Computed volume per atom and maximum zone-centre phonon frequency without LO shift of crystals that contain germanium

The table holds calculated volume per atom and maximum zone-centre phonon frequency without LO shift. It covers 14 crystals that contain germanium. The method is r2SCAN, and the program is the unnamed code.

```
crystal            volume per atom (Å³)  max. phonon at Γ, no LO shift (cm⁻¹)
Hf2GeN4 (I-42d)                    12.7                                   796
Si2GeSn (R3m)                      24.1                                   439
InAgGeSe4 (I-4)                    26.7                                   273
Ge3P4 (P6_3/m)                     23.6                                   412
Si2Ge3Pb (I-4m2)                   24.3                                   379
Ge3Sn3N8 (R-3m)                    11.6                                   818
LuNi2Ge2 (I4/mmm)                  15.4                                   268
LaIr3Ge2 (P6/mmm)                  17.7                                   267
Zr2TiGeO8 (I-4)                    10.6                                   789
Cd2SiGeO6 (R3)                     10.8                                   746
Si3Ge (P2_1/m)                     20.7                                   504
Si3GeO8 (Cmmm)                      8.2                                   933
Zn4SiGeO8 (I-4)                    11.7                                   899
SiGe (Cm)                          21.3                                   486
```

A larger volume per atom tends to go with a lower maximum zone-centre phonon frequency without LO shift. Si2GeSn and LuNi2Ge2 are one exception to this. The volume per atom of Si2GeSn is larger (24.1 Å³ against 15.4 Å³). Its maximum zone-centre phonon frequency without LO shift is higher (439 cm⁻¹ against 268 cm⁻¹). The 4 crystals that contain oxygen have a mean volume per atom of 10.3 Å³. The others have a mean of 19.8 Å³.